Crystals of the NiAs type compared by formation energy, density and lattice parameter a

The table below lists the calculated formation energy, density and lattice parameter a of 11 crystals of the NiAs type. All values were obtained with MACE-MPA-0 in MACE 0.3.16.

```
crystal  formation energy (eV/atom)  density (g/cm³)  a (Å)
VP                           -0.822            5.159   3.15
TaP                          -0.854           11.499   3.27
NbP                          -0.947            6.524   3.33
CoAs                         -0.258            8.016   3.57
PbO                          -1.022           10.218   3.63
NiGe                         -0.275            7.632   3.64
HgS                           0.119            8.764   3.91
CrSb                          0.091            6.795   4.01
GeSb                          0.170            6.396   4.07
ThSi                         -0.325            7.749   4.09
MnBi                          0.149            9.677   4.28
```

Crystals with a larger lattice parameter a tend, on the whole, to have a higher formation energy as well. The trend fails for PbO against VP: PbO leads in lattice parameter a (3.63 Å against 3.15 Å), but its formation energy is lower (-1.022 eV/atom against -0.822 eV/atom). Replacing one element by its heavier neighbours in the same group does not move the lattice parameter a in a single direction: VP 3.15 Å, NbP 3.33 Å, TaP 3.27 Å. Although their lattice parameters a are almost equal (4.07 Å for GeSb, 4.09 Å for ThSi), the two differ markedly in formation energy, at 0.170 eV/atom and -0.325 eV/atom. Averaged over the 3 crystals that contain phosphorus, the lattice parameter a is 3.25 Å. For the remainder, the average is 3.90 Å.